The table below holds the minimum direct gap, ionisation energy and electron affinity of 9 films that contain indium. All values were calculated with PBE0 in the unnamed plane-wave code. The crystal structures had been relaxed beforehand with PBE.

<table>
<tr><th>crystal</th><th>crystal structure</th><th>film</th><th>minimum direct gap (eV)</th><th>ionisation energy (eV)</th><th>electron affinity (eV)</th></tr>
<tr><td>YScInN3(100)</td><td>Imm2</td><td>10.0 Å</td><td>1.5</td><td>4.60</td><td>3.143</td></tr>
<tr><td>InAs(110)</td><td>zinc blende</td><td>15.3 Å</td><td>1.6</td><td>5.54</td><td>3.980</td></tr>
<tr><td>Ga3InSb4(11-20)</td><td>R3m</td><td>11.2 Å</td><td>1.6</td><td>5.18</td><td>3.570</td></tr>
<tr><td>In4P3N(11-20)</td><td>R3m</td><td>10.2 Å</td><td>1.8</td><td>5.93</td><td>4.173</td></tr>
<tr><td>In2CS(11-20)</td><td>R3m</td><td>7.7 Å</td><td>1.9</td><td>5.63</td><td>3.836</td></tr>
<tr><td>Y2ScInN4(100)</td><td>I4/mmm</td><td>11.9 Å</td><td>1.9</td><td>4.33</td><td>2.406</td></tr>
<tr><td>Ga2InAs2P(11-20)</td><td>P3m1</td><td>4.1 Å</td><td>3.2</td><td>6.09</td><td>3.101</td></tr>
<tr><td>ScAl2InO6(010)</td><td>P2_1/c</td><td>7.7 Å</td><td>3.8</td><td>7.30</td><td>3.479</td></tr>
<tr><td>MgAlInO4(11-20)</td><td>R3m</td><td>5.0 Å</td><td>3.8</td><td>6.96</td><td>3.134</td></tr>
</table>

Where the minimum direct gap is larger, the ionisation energy is mostly higher too. The tendency does not hold for Y2ScInN4(100) and InAs(110): the minimum direct gap of Y2ScInN4(100) is larger (1.9 eV against 1.6 eV), but its ionisation energy, 4.33 eV, is lower than that of InAs(110), 5.54 eV. Among the crystals, 3 contain nitrogen. Their mean minimum direct gap is 1.7 eV, that of the others 2.6 eV.